### Table of density and mean nearest-neighbour distance for crystals of three elements

The values in this table are density and mean nearest-neighbour distance for 15 crystals of three elements, calculated in UPET 0.3.1 at the PET-MAD-S 1.6 level. The average atomic mass is just a consequence of the composition, so it is not an output of the calculations.

```
crystal   structure  mean atomic mass (u)  density (g/cm³)  mean nearest-neighbour distance (Å)
Ca3H2I4      I4/mmm                  70.0              3.0                                2.646
GaAl3As4         Cm                  56.3              4.1                                2.456
K2NaCl3      I4/mmm                  34.6              2.0                                2.934
MoSe2O9        Cmmm                  33.2              4.3                                1.791
SrZn2Sb2      P-3m1                  92.4              5.6                                2.834
NbNi2Ge        Pmmn                  70.7              8.8                                2.467
Mg5Cd3S8      P-42m                  44.7              3.1                                2.469
Ti3Nb2N5       Immm                  39.9              6.6                                2.124
CdSnTe2        R-3m                 121.6              6.7                                3.087
LuWAs3         R-3c                 116.7              9.3                                2.572
Ti2CN          Pnnm                  30.4              5.1                                2.130
In4Ag3Bi         Pm                 124.0              8.7                                2.883
ScHf3N4       Pm-3m                  79.6             11.4                                2.260
In4Sb3I3       P2/m                 120.5              5.8                                2.914
MgCd3Te4       Amm2                 109.0              5.2                                2.817
```

On the whole, the mean atomic mass rises along with the mean nearest-neighbour distance: where the mean nearest-neighbour distance is larger, the mean atomic mass is usually higher too. K2NaCl3 goes against this. Its mean nearest-neighbour distance is larger than that of LuWAs3 (2.934 Å against 2.572 Å), yet its mean atomic mass is lower (34.6 u against 116.7 u).